# Comparing distance to the site's neighbours, change in volume per atom and maximum gap near the Fermi level across point defects in crystals that contain cobalt

Here we look at 6 point defects in crystals that contain cobalt. Their distance to the site's neighbours, change in volume per atom and maximum gap near the Fermi level were calculated with PBEsol, using GPAW 26.7.0, and are given in the table.

```
crystal     crystal structure                      defect  mean distance to neighbours (Å)  change in volume (%)  max. gap near the Fermi level (eV)
Na3In2CoO6               C2/m                     16.7% N                             1.83                 1.392                                0.33
Al2CoO4                spinel  Mn-doped, cell of 28 atoms                             1.99                 0.946                                0.82
CoAsS                   P2_13                       25% P                             2.26                 0.280                                0.44
VCoNiSi3                  R3m  Ta-doped, cell of 24 atoms                             2.38                 1.741                                0.37
ZnCo2S4                spinel  Ti-doped, cell of 28 atoms                             2.41                 1.669                                0.44
ZrCoBi           half-Heusler  Pb-doped, cell of 24 atoms                             2.68                 0.093                                0.95
```

Of all the crystals in the table, Pb-doped ZrCoBi has the largest maximum gap near the Fermi level (0.95 eV) and Na3In2CoO6 with 16.7% N the smallest (0.33 eV). Most of the time, the crystals whose maximum gap near the Fermi level is larger are the ones whose change in volume per atom is smaller. This does not hold for Mn-doped Al2CoO4 and CoAsS with 25% P, though: the maximum gap near the Fermi level of Mn-doped Al2CoO4 is larger (0.82 eV compared with 0.44 eV), yet its change in volume per atom is larger than that of CoAsS with 25% P (0.946 % compared with 0.280 %).